# Calculated density and minimum optical phonon frequency of crystals of space group Fm-3m

We calculate density and minimum optical phonon frequency for 12 crystals of space group Fm-3m with PBE+D3, using CP2K, and list them below. The atomic mass column needs no calculation. Each value derives from the formula.

```
crystal     density (g/cm³)  min. optical phonon at Γ (cm⁻¹)  mean atomic mass (u)
Li3Sb                 3.555                           186.87                 35.65
Li3Ag                 3.460                           187.14                 32.17
Cs2SnI6               4.462                            19.56                127.33
Cs2InAgBr6            4.630                            28.53                 96.79
Cs2LiInBr6            4.255                            34.53                 86.70
Li3Au                 6.396                           204.38                 54.45
Cs2InCuBr6            4.729                           −59.83                 92.36
Li3Cd                 3.172                           182.90                 33.31
Ba2SbPO6              6.351                          −131.21                 52.34
Li3Bi                 5.271                           173.48                 57.45
Li3Ga                 2.440                           210.17                 22.64
Cs2InAuBr6            5.092                            28.72                105.70
```

As a rule, where the minimum optical phonon frequency is higher, the mean atomic mass is lower. Compare Cs2InAuBr6 with Ba2SbPO6: the minimum optical phonon frequency of Cs2InAuBr6 is higher at 28.72 cm⁻¹ (against −131.21 cm⁻¹), but its mean atomic mass of 105.70 u is higher than the 52.34 u of Ba2SbPO6. The mean minimum optical phonon frequency is 168.50 cm⁻¹ for the 7 crystals that contain lithium and −22.85 cm⁻¹ for all others. Of all entries, Li3Ga has the highest minimum optical phonon frequency, 210.17 cm⁻¹, and Ba2SbPO6 the lowest, −131.21 cm⁻¹. Going down the group, each step increases the minimum optical phonon frequency: Cs2InCuBr6 −59.83 cm⁻¹, Cs2InAgBr6 28.53 cm⁻¹, Cs2InAuBr6 28.72 cm⁻¹. The table gives imaginary frequencies a minus sign. A structure with such a frequency is not stable in the form shown.